The minimum direct gap and effective electron mass of 9 crystals that contain oxygen are shown below. They were computed with VASP 6.6.1 at the mBJ level. Before the calculations, all structures were relaxed with PBE+D3(BJ). Unlike the other values, the mean atomic mass follows directly from the formula.

```
crystal  structure  mean atomic mass (u)  minimum direct gap (eV)  electron mass (mₑ)
AlHO2       Cmc2_1                 15.00                    7.710                0.47
Ge2CO2       I-4m2                 37.85                    3.090                0.37
MgHfO3        P4mm                 50.16                    5.085                0.51
CdPbO2      P2_1/m                 87.90                    1.800                0.44
ZnSnO2        P4mm                 54.02                    2.567                0.59
MgGeO3        P4mm                 28.99                    4.327                0.33
SiCO4         Cmmm                 17.35                    3.545                0.47
WMoO4        P-6m2                 57.30                    1.528                0.67
MgSnO3        P4mm                 38.20                    3.138                0.34
```

The table shows a tendency. The larger the minimum direct gap, the lower the mean atomic mass, in most cases. MgHfO3 goes against this tendency when set beside Ge2CO2. Its minimum direct gap is larger (5.085 eV against 3.090 eV). Its mean atomic mass is higher (50.16 u against 37.85 u).